Each row is one of 18 films with (110) faces. The columns give the work function, surface energy and density of states near the Fermi level. These are calculated values, obtained with PBEsol in VASP.

| crystal | crystal structure | film | work function (eV) | surface energy (J/m²) | DOS within 0.2 eV of the Fermi level (states/eV per atom) |
|---|---|---|---|---|---|
| ZrWTe8(110) | P422 | 13.7 Å | 4.05 | 0.271 | 0.4 |
| MgAgSb(110) | half-Heusler | 4.6 Å | 3.95 | 0.696 | 0.1 |
| InPd(110) | CsCl type | 11.5 Å | 4.60 | 0.936 | 0.4 |
| ScInAu2(110) | Heusler | 4.7 Å | 4.29 | 1.062 | 0.7 |
| LiGa2Ir(110) | Heusler | 4.3 Å | 3.83 | 1.132 | 0.4 |
| LaZn2(110) | Imma | 9.8 Å | 3.16 | 1.185 | 0.8 |
| YAuPb(110) | half-Heusler | 11.9 Å | 3.96 | 1.195 | 0.5 |
| MnPtSb(110) | half-Heusler | 4.3 Å | 4.49 | 1.220 | 0.7 |
| Al2CoAg(110) | P4mm | 6.8 Å | 4.61 | 1.240 | 0.6 |
| AlNiCuRh(110) | Pmm2 | 4.3 Å | 4.96 | 1.674 | 1.0 |
| Pd(110) | fcc | 12.3 Å | 4.96 | 1.988 | 2.3 |
| Al3CoNi2(110) | P4/mmm | 6.0 Å | 4.83 | 2.022 | 0.6 |
| CoNi2Pd2(110) | I4mm | 7.4 Å | 5.00 | 2.170 | 1.5 |
| MnCo2Si(110) | Heusler | 7.9 Å | 4.88 | 2.488 | 0.7 |
| Fe2CoNi2(110) | I4/mmm | 7.0 Å | 4.75 | 2.713 | 1.2 |
| FeCoNi(110) | I4mm | 6.9 Å | 4.69 | 2.717 | 1.2 |
| TiRu(110) | CsCl type | 10.8 Å | 4.60 | 2.854 | 0.7 |
| CoRu(110) | P4/mmm | 3.6 Å | 4.86 | 3.096 | 1.9 |

CoNi2Pd2(110) has the largest work function in the table, 5.00 eV. LaZn2(110) has the smallest work function, 3.16 eV. The table shows a trend. Where the work function is larger, the density of states near the Fermi level is mostly higher. InPd(110) is an exception. Its work function is larger than that of LaZn2(110) (4.60 eV against 3.16 eV). Yet its density of states near the Fermi level is lower: 0.4 states/eV per atom against 0.8 states/eV per atom. Of the crystals listed, 7 contain cobalt. On average their work function is 4.80 eV. The other crystals average 4.26 eV. MnCo2Si(110) and CoRu(110) are close in work function, with 4.88 eV and 4.86 eV. Still, their values of density of states near the Fermi level are far apart, 0.7 states/eV per atom and 1.9 states/eV per atom.